Below are formation energy, band gap and mean nearest-neighbour distance of 15 crystals that contain magnesium, calculated with LDA using VASP 6.6.1.

| crystal | formation energy (eV/atom) | band gap (eV) | mean nearest-neighbour distance (Å) |
|---|---|---|---|
| MgSiO3 (R-3) | -3.1854 | 6.45 | 1.80 |
| Mg2Co3Ni3C2 (P-4m2) | -0.1871 | 0.00 | 2.01 |
| MgHfBi2O6 (R3) | -2.5613 | 3.02 | 2.09 |
| Mg2ZrSnS2O4 (I4/m) | -1.9773 | 1.64 | 2.24 |
| MgZn4SeS4 (R3m) | -0.9567 | 1.63 | 2.32 |
| Mg2Zn3CdSe6 (P31m) | -0.8111 | 1.33 | 2.45 |
| MgCdSe2 (P3m1) | -0.8871 | 1.27 | 2.57 |
| Mg2Ni (I4/mcm) | -0.1749 | 0.00 | 2.59 |
| Mg2Cu3Au (R-3m) | -0.2509 | 0.00 | 2.60 |
| MgZn2Te3 (Imm2) | -0.5275 | 1.55 | 2.63 |
| CaMgSe2 (C2/m) | -1.5669 | 2.05 | 2.65 |
| MgTaPt2 (P4/mmm) | -0.7835 | 0.00 | 2.76 |
| MgSb2 (I4/mcm) | -0.0584 | 0.00 | 2.90 |
| Y3MgTl2 (P-3m1) | -0.4311 | 0.00 | 3.11 |
| Y3Mg2Tl (P-3m1) | -0.2660 | 0.00 | 3.13 |

For the 3 entries that contain oxygen, the mean band gap comes to 3.70 eV, while the rest come to 0.65 eV. Crystals with a higher formation energy mostly have a smaller band gap. MgZn2Te3 and MgCdSe2 go against this: MgZn2Te3 has the higher formation energy of the two (-0.5275 eV/atom against -0.8871 eV/atom), yet its band gap is larger, 1.55 eV against 1.27 eV.